# Table of mean nearest-neighbour distance and effective hole mass for crystals that contain aluminium

Below are the mean nearest-neighbour distance and effective hole mass for 11 crystals that contain aluminium. All values come from r2SCAN calculations that I ran in the unnamed code.

```
crystal	mean nearest-neighbour distance (Å)	hole mass (mₑ)
NaAlO2 (P4_12_12)	1.89	2.456
MgZnAlCuTe4 (I-4)	2.64	0.410
AlAgSiSe4 (I-4)	2.36	0.921
AlGa5As2P4 (P3m1)	2.35	0.229
Al3InSb2P2 (R3m)	2.48	0.249
Al5InP6 (Pmm2)	2.38	0.460
Al2In4SbAs3P2 (P1)	2.49	0.186
AlIn6As7 (Cm)	2.59	0.069
La2YAl3O9 (P-3m1)	2.03	0.861
ScAlIn2O6 (R3)	1.99	1.577
Y2Al2InN5 (R3m)	2.24	0.682
```

No crystal in the table exceeds MgZnAlCuTe4 in mean nearest-neighbour distance (2.64 Å), and none falls below NaAlO2 (1.89 Å). The data show an inverse link between effective hole mass and mean nearest-neighbour distance, although some crystals may not follow it. An example against the trend: MgZnAlCuTe4 has a larger effective hole mass than AlGa5As2P4, 0.410 mₑ compared with 0.229 mₑ, and still a larger mean nearest-neighbour distance, 2.64 Å compared with 2.35 Å.